Take 13 crystals of three elements. Their density and mean nearest-neighbour distance were worked out with PET-OMAD-S in UPET, and that is what the table shows. Unlike the other columns, the mean atomic mass follows from the formula alone.

| crystal | structure | density (g/cm³) | mean atomic mass (u) | mean nearest-neighbour distance (Å) |
|---|---|---|---|---|
| Hf2Ta5N7 | C2/m | 15.07 | 97.1 | 2.179 |
| Ta3CN2 | Imm2 | 14.06 | 97.1 | 2.091 |
| TiWC2 | R-3m | 10.59 | 63.9 | 2.151 |
| LuNbO4 | P2/c | 7.57 | 55.3 | 1.958 |
| Al2CoRu | P4/mmm | 7.24 | 53.5 | 2.517 |
| HfGe2N4 | Pm | 6.56 | 54.3 | 1.867 |
| GeSn2C2 | R3m | 6.52 | 66.8 | 2.151 |
| CaIrSi3 | I4mm | 6.15 | 63.3 | 2.493 |
| Lu2Mg3Sc | P-3m1 | 5.39 | 78.0 | 3.133 |
| LaSc3N4 | I4/mmm | 5.24 | 41.2 | 2.274 |
| LiAsSe2 | R3m | 4.83 | 60.0 | 2.713 |
| GaBP2 | P3m1 | 3.81 | 35.6 | 2.072 |
| ZrTi3O8 | Pm | 2.87 | 30.2 | 1.855 |

The density and the mean atomic mass go the same way on the whole, in that the higher the one, the higher the other, as a rule rather than without fail. The tendency does not hold for every pair. LuNbO4 has the higher density (7.57 g/cm³ against 5.39 g/cm³ for Lu2Mg3Sc), yet its mean atomic mass of 55.3 u is lower than that of Lu2Mg3Sc, at 78.0 u. Although the atoms in Lu2Mg3Sc are heavier than those in LuNbO4, the volume per atom is 24.026 Å³ against 12.137 Å³, and that extra room is what makes Lu2Mg3Sc the less dense crystal. Averaged over the 4 crystals that contain nitrogen, the density is 10.23 g/cm³. For the remaining ones it is 6.11 g/cm³.